For 13 oxygen vacancies we calculated the maximum gap near the Fermi level and defect formation energy with PBEsol in ABINIT. The values are set out in the following table.

```
crystal     crystal structure                                                                                        defect  max. gap near the Fermi level (eV)  defect formation energy (eV)
Cu2O                    Pn-3m                                                                   O vacancy, cell of 23 atoms                                0.92                          2.12
Pb3O4                P4_2/mbc                                                     O vacancy (site 1 of 2), cell of 27 atoms                                1.19                          2.15
Cd2MoSiO7                  Cm                                                     O vacancy (site 4 of 5), cell of 32 atoms                                1.29                          5.41
Al2GaInO6                  Cm                                                    O vacancy (next to 3 Al), cell of 29 atoms                                1.41                          6.38
TaNbO5                   Amm2  O vacancy (next to 1 Nb and 1 Ta), +2.4% biaxial strain in the (001) plane, cell of 27 atoms                                1.46                          5.61
LiAl4Cu3O8                 C2                                                     O vacancy (site 1 of 4), cell of 31 atoms                                1.58                          4.12
ZrTiO4                 Pmc2_1                                           O vacancy (next to 1 Ti and 2 Zr), cell of 23 atoms                                2.20                          5.73
YTaO4                    P2/c                                                     O vacancy (3-fold site), cell of 23 atoms                                2.81                          6.67
Na2AlGaO4                  Pc                                                     O vacancy (site 4 of 4), cell of 31 atoms                                2.98                          4.32
Si3GeO8                  Cmmm                                                     O vacancy (site 2 of 3), cell of 23 atoms                                3.00                          5.35
NaHO                   P2_1/m                                                                   O vacancy, cell of 23 atoms                                3.42                          3.64
ZrSiO4                   Imm2                                                     O vacancy (site 2 of 4), cell of 35 atoms                                4.43                          5.40
BeO                  wurtzite                                                                   O vacancy, cell of 35 atoms                                4.64                          1.86
```

The defect formation energy and the maximum gap near the Fermi level do not appear to be related in any consistent way here. The defect formation energy ranges from 1.86 eV for the O vacancy in BeO to 6.67 eV for the O vacancy in YTaO4. Energies are for neutral defects, referenced to the pure elements as the source and sink of atoms.